The following table reports calculated values of the density of states near the Fermi level, surface energy, mean nearest-neighbour distance and work function for 7 films with (100) faces, obtained at the PBE level in the unnamed plane-wave code.

| crystal | crystal structure | film | DOS within 0.2 eV of the Fermi level (states/eV per atom) | surface energy (J/m²) | mean nearest-neighbour distance (Å) | work function (eV) |
|---|---|---|---|---|---|---|
| IrRu2(100) | Immm | 8.1 Å | 1.4 | 3.0 | 2.5817 | 4.5 |
| CoPd(100) | C2/m | 13.1 Å | 1.2 | 1.5 | 2.5145 | 4.9 |
| WAs2(100) | C2/m | 16.0 Å | 0.6 | 1.1 | 2.5730 | 4.6 |
| LuNi2B2C(100) | I4/mmm | 3.5 Å | 0.5 | 2.1 | 1.8047 | 4.5 |
| LaSiGe(100) | I-4m2 | 8.6 Å | 0.5 | 0.9 | 2.6681 | 3.1 |
| ZrGa3(100) | I4/mmm | 10.0 Å | 0.4 | 1.3 | 2.7515 | 4.0 |
| YTiO3(100) | Pnma | 11.4 Å | 0.3 | 1.1 | 2.0341 | 3.2 |

The data suggest that the work function is generally larger in crystals whose density of states near the Fermi level is higher. One departure from the trend concerns IrRu2(100) and WAs2(100). Although the density of states near the Fermi level of IrRu2(100) is higher, at 1.4 states/eV per atom compared with 0.6 states/eV per atom, its work function is smaller, 4.5 eV against 4.6 eV. Of the crystals in the table, CoPd(100) has the largest work function, at 4.9 eV, while LaSiGe(100) has the smallest, at 3.1 eV.